The following table gives the calculated band gap, electron affinity and ionisation energy of 10 films with (100) faces. The calculations were carried out with LDA in CP2K. Prior to these calculations, the structures had been relaxed with r2SCAN.

| crystal | crystal structure | film | band gap (eV) | electron affinity (eV) | ionisation energy (eV) |
|---|---|---|---|---|---|
| KHF2(100) | I4/mcm | 11.2 Å | 6.83 | 1.72 | 8.55 |
| TiGeO4(100) | I-4m2 | 3.7 Å | 3.31 | 5.07 | 8.38 |
| CdAg2SiS4(100) | I-42m | 5.5 Å | 2.18 | 3.80 | 5.98 |
| AlInP2(100) | P-4m2 | 10.0 Å | 0.88 | 4.57 | 5.45 |
| In3SbAs2(100) | I-4m2 | 4.4 Å | 1.02 | 3.94 | 4.97 |
| GeSiC2(100) | P-4m2 | 4.7 Å, H-capped | 2.76 | 2.04 | 4.80 |
| Cu2SnTe3(100) | Imm2 | 4.3 Å | 0.32 | 4.44 | 4.76 |
| Si3Sn(100) | P2/m | 11.4 Å, H-capped | 0.56 | 3.96 | 4.53 |
| Si5C(100) | I-4m2 | 5.4 Å, H-capped | 0.43 | 3.71 | 4.15 |
| YSc2InN4(100) | I4/mmm | 4.6 Å | 1.17 | 2.71 | 3.88 |

In general, a larger band gap is accompanied by a higher ionisation energy, although the relation is not strict. The tendency does not hold for YSc2InN4(100) and Cu2SnTe3(100). Here YSc2InN4(100) has the larger band gap (1.17 eV, against 0.32 eV for Cu2SnTe3(100)), but its ionisation energy, 3.88 eV, is lower than the 4.76 eV found for Cu2SnTe3(100). Another deviation is observed for GeSiC2(100) and AlInP2(100). Of the two, the larger band gap belongs to GeSiC2(100), at 2.76 eV against 0.88 eV, whereas the ionisation energy of GeSiC2(100) is lower, at 4.80 eV against 5.45 eV. The band gap ranges from 0.32 eV for Cu2SnTe3(100) to 6.83 eV for KHF2(100).